For this report, 6 point defects in crystals that contain nickel were studied. Their density of states near the Fermi level, maximum atomic spin moment and maximum shift of a host atom, as calculated with PBE in VASP, are shown in the table.

| crystal | crystal structure | defect | DOS within 0.4 eV of the Fermi level (states/eV per atom) | max. spin moment of an atom (μB) | max. shift of a host atom (Å) |
|---|---|---|---|---|---|
| Ni | I4/mmm | Ni interstitial, +1.5% biaxial strain in the (001) plane, cell of 28 atoms | 1.5 | 0.7 | 0.4 |
| MnInNi2 | Heusler | Ni vacancy, cell of 31 atoms | 0.7 | 3.7 | 0.1 |
| Fe2Co2NiPt | P4mm | Ni vacancy, cell of 23 atoms | 0.8 | 2.9 | 0.1 |
| FeCoNi | P3m1 | Fe vacancy, +1.5% biaxial strain in the (0001) plane, cell of 26 atoms | 1.2 | 2.7 | 0.1 |
| FeNi3 | I4/mmm | Ni vacancy (site 1 of 2), cell of 31 atoms | 1.0 | 2.9 | 0.1 |
| MnNi3 | Cu3Au type | Mn vacancy, cell of 31 atoms | 1.2 | 3.3 | 0.0 |

In most cases, a crystal with a larger maximum atomic spin moment has a lower density of states near the Fermi level. The Mn vacancy in MnNi3 and the Ni vacancy in Fe2Co2NiPt go against this tendency. The Mn vacancy in MnNi3 has the larger maximum atomic spin moment of the two (3.3 μB against 2.9 μB), but its density of states near the Fermi level (1.2 states/eV per atom) is higher than that of the Ni vacancy in Fe2Co2NiPt (0.8 states/eV per atom). Looking at the density of states near the Fermi level, the two ends of the range are the Ni interstitial in Ni with 1.5 states/eV per atom and the Ni vacancy in MnInNi2 with 0.7 states/eV per atom.